### Point defects in crystals that contain silicon: calculated maximum atomic spin moment and maximum gap near the Fermi level

The maximum atomic spin moment and maximum gap near the Fermi level reported here for 17 point defects in crystals that contain silicon are calculated values. I obtained them with HSE06, as implemented in the unnamed plane-wave code, and list them in the table. All calculations start from structures that I relaxed previously with PBE.

```json
[
  {"crystal": "Ti3Si3N8", "crystal structure": "P-6", "defect": "B-doped, cell of 42 atoms", "max. spin moment of an atom (μB)": 0.40, "max. gap near the Fermi level (eV)": 2.303},
  {"crystal": "LuScSi2O7", "crystal structure": "C2", "defect": "Cd-doped, cell of 44 atoms", "max. spin moment of an atom (μB)": 0.19, "max. gap near the Fermi level (eV)": 5.665},
  {"crystal": "TiSi2O6", "crystal structure": "C2", "defect": "F-doped, cell of 36 atoms", "max. spin moment of an atom (μB)": 0.59, "max. gap near the Fermi level (eV)": 3.100},
  {"crystal": "MgZnSi2N4", "crystal structure": "P2_1", "defect": "Si-on-N antisite (site 2 of 4), cell of 32 atoms", "max. spin moment of an atom (μB)": 0.16, "max. gap near the Fermi level (eV)": 2.210},
  {"crystal": "Si2GeO6", "crystal structure": "C2", "defect": "B-doped, cell of 36 atoms", "max. spin moment of an atom (μB)": 0.26, "max. gap near the Fermi level (eV)": 4.982},
  {"crystal": "ZrHfSi2O8", "crystal structure": "Pm", "defect": "Si vacancy (site 2 of 2), cell of 23 atoms", "max. spin moment of an atom (μB)": 1.19, "max. gap near the Fermi level (eV)": 2.665},
  {"crystal": "ZnSiO3", "crystal structure": "R-3", "defect": "Zn-on-Si antisite, cell of 40 atoms", "max. spin moment of an atom (μB)": 0.22, "max. gap near the Fermi level (eV)": 4.138},
  {"crystal": "Si3Ge3N8", "crystal structure": "Pm", "defect": "Si vacancy (site 1 of 3), cell of 27 atoms", "max. spin moment of an atom (μB)": 0.47, "max. gap near the Fermi level (eV)": 1.950},
  {"crystal": "Sc2Si2O7", "crystal structure": "C2/m", "defect": "Sn-doped, cell of 55 atoms", "max. spin moment of an atom (μB)": 0.19, "max. gap near the Fermi level (eV)": 2.927},
  {"crystal": "Si2GeN4", "crystal structure": "I-42d", "defect": "Si vacancy, cell of 27 atoms", "max. spin moment of an atom (μB)": 0.52, "max. gap near the Fermi level (eV)": 2.097},
  {"crystal": "SnSiO4", "crystal structure": "P-42_1m", "defect": "Si vacancy, cell of 23 atoms", "max. spin moment of an atom (μB)": 0.63, "max. gap near the Fermi level (eV)": 1.924},
  {"crystal": "Si3SnO8", "crystal structure": "Immm", "defect": "Si vacancy (6-fold site), cell of 35 atoms", "max. spin moment of an atom (μB)": 0.58, "max. gap near the Fermi level (eV)": 3.222},
  {"crystal": "MgHfSi2O7", "crystal structure": "C2", "defect": "Au-doped, cell of 44 atoms", "max. spin moment of an atom (μB)": 0.56, "max. gap near the Fermi level (eV)": 2.541},
  {"crystal": "SiO2", "crystal structure": "C222_1", "defect": "Si vacancy, cell of 35 atoms", "max. spin moment of an atom (μB)": 0.75, "max. gap near the Fermi level (eV)": 3.156},
  {"crystal": "Mg2SiO4", "crystal structure": "spinel", "defect": "Mg vacancy, cell of 55 atoms", "max. spin moment of an atom (μB)": 0.22, "max. gap near the Fermi level (eV)": 5.487},
  {"crystal": "Si3GeO8", "crystal structure": "P2/m", "defect": "Bi-doped, cell of 48 atoms", "max. spin moment of an atom (μB)": 0.16, "max. gap near the Fermi level (eV)": 2.094},
  {"crystal": "LiSiNO", "crystal structure": "Pca2_1", "defect": "Cd-doped, cell of 32 atoms", "max. spin moment of an atom (μB)": 0.10, "max. gap near the Fermi level (eV)": 3.650}
]
```

The maximum gap near the Fermi level and the maximum atomic spin moment show no consistent relation across these crystals. I find the largest maximum atomic spin moment for the Si vacancy in ZrHfSi2O8 (1.19 μB) and the smallest maximum atomic spin moment for Cd-doped LiSiNO (0.10 μB).